I calculated the density of states near the Fermi level and net spin moment per atom for 9 crystals of space group Cmmm with PBEsol, using VASP, and put the results in the table below. The mean atomic mass doesn't come out of the calculations at all. It is fixed by the formula.

```
crystal	DOS within 0.2 eV of the Fermi level (states/eV per atom)	net moment per atom (μB)	mean atomic mass (u)
TaMn	1.00	0.21	117.94
Ni5Pd2Pt	1.59	0.55	87.67
Mn3Zn4Au	0.63	1.09	77.91
TaMn3Zn4	0.65	0.98	75.91
Mn3Zn4Ag	0.66	1.09	66.78
Mn3Zn4Cu	0.67	1.05	61.23
Mn3Co2Ni	0.79	2.13	56.90
VPbO4	0.26	0.13	53.69
VCrS4	0.68	0.34	38.53
```

- In this set, knowing the net spin moment per atom doesn't tell you much about the density of states near the Fermi level.
- The net spin moment per atom ranges from 0.13 μB for VPbO4 up to 2.13 μB for Mn3Co2Ni.
- Taking the 6 crystals that contain manganese as one group, their mean net spin moment per atom is 1.09 μB, while the other crystals average 0.34 μB.